## Films with (100) faces that contain antimony: density of states near the Fermi level, surface energy and work function

For 16 films with (100) faces that contain antimony, the density of states near the Fermi level, surface energy and work function were calculated with PBEsol using Quantum ESPRESSO 7.5, and the results are collected in the table below.

| crystal | crystal structure | film | DOS within 0.2 eV of the Fermi level (states/eV per atom) | surface energy (J/m²) | work function (eV) |
|---|---|---|---|---|---|
| NaZnSb(100) | P4/nmm | 11.0 Å | 0.076 | 0.426 | 3.6 |
| Sb2Te3(100) | Immm | 8.6 Å | 0.491 | 0.306 | 4.4 |
| LaSbTe(100) | P4/nmm | 10.9 Å | 0.447 | 0.921 | 4.3 |
| InPd2Sb(100) | Pmn2_1 | 5.9 Å | 0.557 | 1.152 | 4.6 |
| CuAg2Sb(100) | Pmn2_1 | 9.2 Å | 0.194 | 0.691 | 4.4 |
| Ag3Sb(100) | Pmmn | 9.6 Å | 0.230 | 0.648 | 4.4 |
| Ga2InSb2As(100) | I-4m2 | 11.0 Å | 0.389 | 0.289 | 4.5 |
| Ti3Sn2Sb2(100) | C2/m | 13.1 Å | 1.032 | 1.562 | 3.9 |
| TiGeSb(100) | P4/nmm | 3.7 Å | 0.882 | 1.294 | 4.4 |
| GaIn2Sb2N(100) | I-4m2 | 8.2 Å | 0.177 | 0.379 | 4.1 |
| InNi2Sb(100) | Pmn2_1 | 5.7 Å | 0.612 | 1.287 | 4.6 |
| CoSbS(100) | Pmn2_1 | 5.4 Å | 0.877 | 1.308 | 4.8 |
| VSbTe4(100) | Pmn2_1 | 7.2 Å | 0.591 | 0.308 | 4.7 |
| Mn2Sb(100) | P4/nmm | 3.9 Å | 0.955 | 1.267 | 4.2 |
| LaInRh2Sb(100) | I4mm | 6.6 Å | 0.507 | 1.238 | 3.6 |
| Ni3Sb(100) | Pmmn | 8.4 Å | 0.930 | 1.441 | 4.8 |

The density of states near the Fermi level ranges from 0.076 states/eV per atom for NaZnSb(100) to 1.032 states/eV per atom for Ti3Sn2Sb2(100). On the whole, the density of states near the Fermi level is higher where the surface energy is higher. The trend does not hold everywhere. Compare NaZnSb(100) and Ga2InSb2As(100), with a surface energy of 0.426 J/m² and 0.289 J/m² respectively. Although NaZnSb(100) has the higher surface energy, its density of states near the Fermi level of 0.076 states/eV per atom is lower than the 0.389 states/eV per atom found for Ga2InSb2As(100). LaSbTe(100) likewise does not follow the trend when set against VSbTe4(100). Its surface energy is higher (0.921 J/m² versus 0.308 J/m²), whereas its density of states near the Fermi level is lower (0.447 states/eV per atom versus 0.591 states/eV per atom).